Unnamed-code calculations with PBEsol gave the distance to the site's neighbours, change in volume per atom and density of states near the Fermi level of the 10 point defects in crystals that contain osmium in the table.

\begin{tabular}{lrrrrr}
\hline
crystal & crystal structure & defect & mean distance to neighbours (Å) & change in volume (\%) & DOS within 0.4 eV of the Fermi level (states/eV per atom) \\
\hline
ScOs2 & P6\_3/mmc & Ti-doped, cell of 36 atoms & 3.0379 & -0.45 & 0.91 \\
LuOs3B2 & P6/mmm & Ru-doped, cell of 36 atoms & 2.1684 & -0.12 & 0.56 \\
ThOs2B2 & Fddd & 25\% Ir & 2.1390 & -0.10 & 0.43 \\
OsMo3 & Pm-3n & Ru-doped, cell of 32 atoms & 2.7620 & -0.09 & 0.97 \\
ZrOs2 & P6\_3/mmc & Sc-doped, cell of 36 atoms & 3.0679 & -0.09 & 0.90 \\
Li2NbOsO6 & R-3 & Te-doped, cell of 40 atoms & 1.9342 & 0.11 & 0.26 \\
Os & hcp & 6.25\% Ag, +1.5\% biaxial strain in the (0001) plane & 2.7632 & 0.56 & 0.73 \\
ThOs2Si2 & I4/mmm & Au-doped, cell of 25 atoms & 2.5215 & 0.65 & 0.45 \\
CsOs2O6 & Fd-3m & Cl-doped, cell of 36 atoms & 2.4200 & 2.27 & 0.53 \\
LiOsO3 & R-3c & In-doped, cell of 40 atoms & 2.0379 & 2.51 & 0.53 \\
\hline
\end{tabular}

Sorting by density of states near the Fermi level roughly sorts by distance to the site's neighbours as well, with larger distances to the site's neighbours mostly among crystals of higher density of states near the Fermi level. Not every pair fits. Although the density of states near the Fermi level of Ru-doped LuOs3B2 is higher than that of Au-doped ThOs2Si2 (0.56 states/eV per atom, 0.45 states/eV per atom), its distance to the site's neighbours, 2.1684 Å, is smaller than the 2.5215 Å of Au-doped ThOs2Si2. Mean density of states near the Fermi level: 0.44 states/eV per atom for the 3 crystals that contain oxygen, 0.71 states/eV per atom for the remaining ones.